A table of crystals that contain potassium and their mean nearest-neighbour distance and formation energy

We calculated the mean nearest-neighbour distance and formation energy of 14 crystals that contain potassium. The method was SevenNet-0, and the program was SevenNet. The results fill the table below.

```
crystal                   mean nearest-neighbour distance (Å)  formation energy (eV/atom)
Cs3KP2O6F2 (Pmn2_1)                                    1.9689                       −2.43
KNaTiO3 (C2/c)                                         2.0927                       −2.49
KSrTi2O6 (P4/mmm)                                      2.1356                       −2.74
KZr2BiO6 (Pmm2)                                        2.1687                       −2.59
KLaHf2O6 (Amm2)                                        2.1974                       −3.33
KZnF3 (cubic perovskite)                               2.2337                       −2.55
KSrHfBiO6 (F-43m)                                      2.2496                       −2.27
K2ZnCdF6 (P4/mmm)                                      2.2606                       −2.47
K2AuF4 (C2/m)                                          2.3416                       −1.95
KMnS2 (C2/c)                                           2.4558                       −0.88
K2CuPbBr6 (Fm-3m)                                      2.8993                       −1.15
KNaCl2 (P4/mmm)                                        3.0438                       −1.91
K5CuSb2 (R-3m)                                         3.1556                       −0.36
KCaBi (P4/nmm)                                         3.3868                       −0.67
```

KCaBi has the largest mean nearest-neighbour distance in the table, at 3.3868 Å. Cs3KP2O6F2 has the smallest, at 1.9689 Å. Crystals with a larger mean nearest-neighbour distance mostly have a higher formation energy as well. The rule is not strict, though. KLaHf2O6 and Cs3KP2O6F2 go against the trend. The mean nearest-neighbour distance is 2.1974 Å for KLaHf2O6 and 1.9689 Å for Cs3KP2O6F2. But the formation energy is −3.33 eV/atom for KLaHf2O6 and −2.43 eV/atom for Cs3KP2O6F2, so it is lower for KLaHf2O6. KZr2BiO6 and KNaTiO3 also go against the trend. KZr2BiO6 has the larger mean nearest-neighbour distance, 2.1687 Å against 2.0927 Å. Yet its formation energy is lower, at −2.59 eV/atom against −2.49 eV/atom.